For 8 crystals that contain potassium we calculated the maximum atomic spin moment, formation energy and volume per atom with PBE+U in VASP, and the table collects the results. Unlike the other columns, the mean atomic mass is fixed by the formula alone.

```
crystal	max. spin moment of an atom (μB)	formation energy (eV/atom)	mean atomic mass (u)	volume per atom (Å³)
K14MnNiO9 (P3)	4.5	-1.32	32.2	21.2
K2V2FeO7 (P-42_1m)	3.7	-2.31	29.0	18.0
K3VMn2O8 (P-3m1)	2.7	-1.85	29.0	14.9
Cs2KNi3F9 (P6_3/mmc)	1.8	-2.62	43.5	15.3
Rb2KNiF5 (P4/mbm)	1.8	-2.58	40.4	19.9
KV4Ni3O12 (R-3)	1.8	-1.98	30.5	10.3
K2Ti3VO9 (C2/m)	1.0	-3.06	27.8	13.8
K2V2O5F2 (C2/c)	0.0	-2.60	27.1	18.2
```

The formation energy spans from −3.06 eV/atom for K2Ti3VO9 up to −1.32 eV/atom for K14MnNiO9. Roughly speaking, the crystals that have the larger maximum atomic spin moment are also the ones with the higher formation energy, though there are exceptions.

Not every pair fits. For K2V2FeO7 the maximum atomic spin moment is 3.7 μB and for K3VMn2O8 it is 2.7 μB, so K2V2FeO7 is ahead there. Its formation energy, however, is lower: −2.31 eV/atom for K2V2FeO7, −1.85 eV/atom for K3VMn2O8. For the 3 crystals that contain fluorine, the formation energy averages −2.60 eV/atom, compared with −2.10 eV/atom for the remaining ones.